**Calculated distance to the site's neighbours, change in volume per atom and substitution energy of point defects in crystals that contain selenium**

The table below gives calculated distance to the site's neighbours, change in volume per atom and substitution energy for 6 point defects in crystals that contain selenium, obtained with optPBE-vdW as implemented in VASP 6.6.1.

| crystal | crystal structure | defect | mean distance to neighbours (Å) | change in volume (%) | substitution energy (eV) |
|---|---|---|---|---|---|
| ZrSe2 | CdI2 type | Cu-doped, cell of 27 atoms | 2.66 | −1.4 | 5.39 |
| ZnSe | wurtzite | Sn-doped, cell of 36 atoms | 2.65 | 1.7 | 3.57 |
| WMo2Te4Se2 | P-6m2 | Sb-doped, cell of 36 atoms | 2.77 | 3.1 | 2.69 |
| Mg2GaCuSe4 | I-42m | As-doped, cell of 40 atoms | 2.51 | 0.3 | 1.93 |
| PtSe2 | CdI2 type | Ru-doped, cell of 27 atoms | 2.52 | −3.6 | 0.56 |
| Cu2ZnSnSe4 | I-42m | Si-doped, cell of 32 atoms | 2.38 | −2.2 | 0.13 |

The values of distance to the site's neighbours span from 2.38 Å (Si-doped Cu2ZnSnSe4) up to 2.77 Å (Sb-doped WMo2Te4Se2). Crystals with a higher substitution energy generally also have a larger distance to the site's neighbours, although the pattern is not without exceptions. The trend does not hold for Cu-doped ZrSe2 and Sb-doped WMo2Te4Se2. Although Cu-doped ZrSe2 has the higher substitution energy of the two (5.39 eV versus 2.69 eV), its distance to the site's neighbours of 2.66 Å is smaller than that of Sb-doped WMo2Te4Se2 (2.77 Å).

The pure elements serve as the source and sink of exchanged atoms, and all defects are neutral.